Here are calculated values for 14 crystals of space group P-43m, covering band gaps, obtained with r2SCAN+rVV10 using VASP. These calculations start from structures that had already been relaxed with PBEsol. The mean atomic mass does not depend on the calculations at all, as it is fixed by the formula.

| crystal | band gap (eV) | mean atomic mass (u) |
|---|---|---|
| Mg4VN4 | 0.0 | 22.7 |
| GaAl3N4 | 3.9 | 25.8 |
| AlB3As4 | 1.0 | 44.9 |
| Ti4Ni4Si3Ge | 0.8 | 48.6 |
| Al3BAs4 | 0.8 | 48.9 |
| Ti4Ni4SiGe3 | 0.8 | 56.0 |
| Zr3HfS8 | 1.3 | 59.1 |
| Si3Ge4Sn | 0.5 | 61.7 |
| Si5Sn3 | 0.7 | 62.1 |
| Al4Sb3As | 1.1 | 68.5 |
| Zr3HfSe8 | 0.8 | 90.3 |
| YScGaAu | 0.0 | 100.1 |
| SiSn7 | 0.0 | 107.4 |
| TaNbTl6Se8 | 2.2 | 133.2 |

There is no obvious connection between the band gap and the mean atomic mass across these crystals. The mean band gap is 1.7 eV over the 4 crystals that contain aluminium and 0.7 eV over the others.